**Point defects in crystals that contain iron: calculated maximum atomic spin moment, density of states near the Fermi level and distance to the site's neighbours**

The table below gives the maximum atomic spin moment, density of states near the Fermi level and distance to the site's neighbours for 13 point defects in crystals that contain iron, all of them calculated with r2SCAN in VASP 6.6.1.

| crystal | crystal structure | defect | max. spin moment of an atom (μB) | DOS within 0.4 eV of the Fermi level (states/eV per atom) | mean distance to neighbours (Å) |
|---|---|---|---|---|---|
| Fe | bcc | 3.12% Zn | 2.7 | 0.73 | 2.5111 |
| Fe2CoPt | P-6m2 | 25% Al | 3.0 | 0.80 | 2.6740 |
| Ba2FeMoO6 | Fm-3m | W-doped, cell of 40 atoms | 3.9 | 0.19 | 1.9373 |
| Fe2N | P-31m | O-doped, cell of 27 atoms | 3.2 | 0.53 | 2.0754 |
| Fe3O4 | Fd-3m | Co-doped, cell of 28 atoms | 3.9 | 0.43 | 1.9316 |
| Fe6CoNi2Pd | P4mm | 16.7% Ga | 3.1 | 0.65 | 2.7726 |
| Fe5SiB2 | I4/mcm | Al-doped, cell of 32 atoms | 2.6 | 0.55 | 2.3247 |
| FeCo2Ge | Heusler | 25% Ni | 3.1 | 0.45 | 2.4583 |
| Fe3Ni5Pt4 | Pmmm | 25% Zn | 3.4 | 0.61 | 2.6041 |
| GaFe | CsCl type | Pb-doped, cell of 32 atoms | 2.6 | 0.77 | 2.7606 |
| MnFeNi2 | P4/mmm | 25% Cu | 3.7 | 0.59 | 2.5828 |
| FeCo2Si | Heusler | Ru-doped, cell of 32 atoms | 3.1 | 0.33 | 2.4725 |
| FeW3 | Fm-3m | Ru-doped, cell of 32 atoms | 2.5 | 0.70 | 2.6835 |

As a rule, though not without exception, a crystal with a larger distance to the site's neighbours also has a higher density of states near the Fermi level here. This does not hold for Fe6CoNi2Pd with 16.7% Ga and Fe2CoPt with 25% Al. Although Fe6CoNi2Pd with 16.7% Ga has the larger distance to the site's neighbours (2.7726 Å against 2.6740 Å), its density of states near the Fermi level (0.65 states/eV per atom) is lower than that of Fe2CoPt with 25% Al (0.80 states/eV per atom). In this set, the distance to the site's neighbours is largest for Fe6CoNi2Pd with 16.7% Ga and smallest for Co-doped Fe3O4, at 2.7726 Å and 1.9316 Å respectively. The 3 crystals that contain nickel have a mean distance to the site's neighbours of 2.6532 Å, compared with 2.3829 Å for the remaining ones.